### Table of mean nearest-neighbour distance, work function and surface energy for films with (110) faces

The table lists mean nearest-neighbour distance, work function and surface energy for 15 films with (110) faces, all calculated at the PBEsol level with the unnamed code.

\begin{tabular}{lrrrrr}
\hline
crystal & crystal structure & film & mean nearest-neighbour distance (Å) & work function (eV) & surface energy (J/m²) \\
\hline
RuOsB4(110) & Pmm2 & 9.7 Å & 1.9028 & 5.47 & 2.361 \\
NiPd(110) & P4/mmm & 5.6 Å & 2.5380 & 5.06 & 2.115 \\
FeNi(110) & P4/mmm & 5.2 Å & 2.4435 & 4.83 & 2.794 \\
Al2RhRu(110) & P4/mmm & 6.3 Å & 2.5471 & 4.81 & 2.460 \\
TiAlRu2(110) & P4/mmm & 6.4 Å & 2.5496 & 4.71 & 2.696 \\
TaAl5Rh4(110) & P4/mmm & 4.2 Å & 2.5315 & 4.64 & 2.146 \\
In2CuAu3(110) & P4mm & 7.5 Å & 2.7635 & 4.57 & 0.607 \\
TiNiGe(110) & half-Heusler & 9.9 Å & 2.3679 & 4.23 & 2.442 \\
PbS(110) & rock salt & 18.8 Å & 2.8421 & 4.19 & 0.480 \\
Hf2TiC3(110) & I4/mmm & 9.1 Å & 2.1882 & 4.15 & 1.874 \\
MgTi(110) & CsCl type & 11.8 Å & 2.8368 & 4.05 & 1.411 \\
ScNiSb(110) & half-Heusler & 10.7 Å & 2.5358 & 3.93 & 1.601 \\
NaAuPb(110) & Fmmm & 7.3 Å & 2.9437 & 3.44 & 0.546 \\
Hf4TiN5(110) & I4/mmm & 4.5 Å & 2.1669 & 2.85 & 1.698 \\
ZrTiN2(110) & P4/mmm & 8.8 Å & 2.0985 & 2.38 & 1.485 \\
\hline
\end{tabular}

Between ZrTiN2(110) (2.38 eV) and RuOsB4(110) (5.47 eV) lies the whole spread of work function in this table. Sorting by work function puts the crystals roughly, but not strictly, in order of rising surface energy. Not every pair fits. PbS(110) has 4.19 eV for the work function and Hf4TiN5(110) has 2.85 eV, but the surface energy of PbS(110) (0.480 J/m²) is lower than that of Hf4TiN5(110) (1.698 J/m²). A further exception: RuOsB4(110) has the larger work function (5.47 eV against 4.71 eV for TiAlRu2(110)), but its surface energy (2.361 J/m²) is lower than the 2.696 J/m² of TiAlRu2(110). Splitting the table, the 3 crystals that contain ruthenium give a mean work function of 5.00 eV, and the remaining ones 4.03 eV. The work function hardly separates TiNiGe(110) (4.23 eV) from PbS(110) (4.19 eV), yet the surface energy does: 2.442 J/m² against 0.480 J/m².